The table below lists Debye temperature, maximum zone-centre phonon frequency without LO shift, density and density of states near the Fermi level for 10 crystals of three elements, calculated with PBEsol in VASP 6.6.1.

| crystal | structure | elastic Debye temperature (K) | max. phonon at Γ, no LO shift (cm⁻¹) | density (g/cm³) | DOS within 0.2 eV of the Fermi level (states/eV per atom) |
|---|---|---|---|---|---|
| AlCuGe | half-Heusler | 192.1 | 276 | 5.5 | 0.210 |
| Zr2BC | P-3m1 | 587.9 | 541 | 6.3 | 0.412 |
| YZrN2 | R-3m | 681.4 | 546 | 6.7 | 0.233 |
| ScPdSn | half-Heusler | 269.0 | 210 | 7.1 | 0.938 |
| Ti2VGe6 | C222 | 511.6 | 292 | 7.1 | 0.397 |
| SrGa3Pt | I4mm | 243.7 | 207 | 8.1 | 0.412 |
| Ti2CuAu | P4mm | 360.4 | 304 | 9.8 | 0.556 |
| TiCo6W | P-6m2 | 535.8 | 318 | 11.0 | 0.948 |
| Hf3MoC4 | Pm-3m | 584.8 | 591 | 12.1 | 0.345 |
| Ta2CoNi | Pmmm | 280.8 | 227 | 14.5 | 0.993 |

Of all entries, YZrN2 has the highest Debye temperature (681.4 K) and AlCuGe the lowest (192.1 K). A higher Debye temperature mostly goes together with a higher maximum zone-centre phonon frequency without LO shift in this table. Compared with AlCuGe, ScPdSn has a higher Debye temperature, 269.0 K against 192.1 K. Its maximum zone-centre phonon frequency without LO shift, however, is lower: 210 cm⁻¹ against 276 cm⁻¹.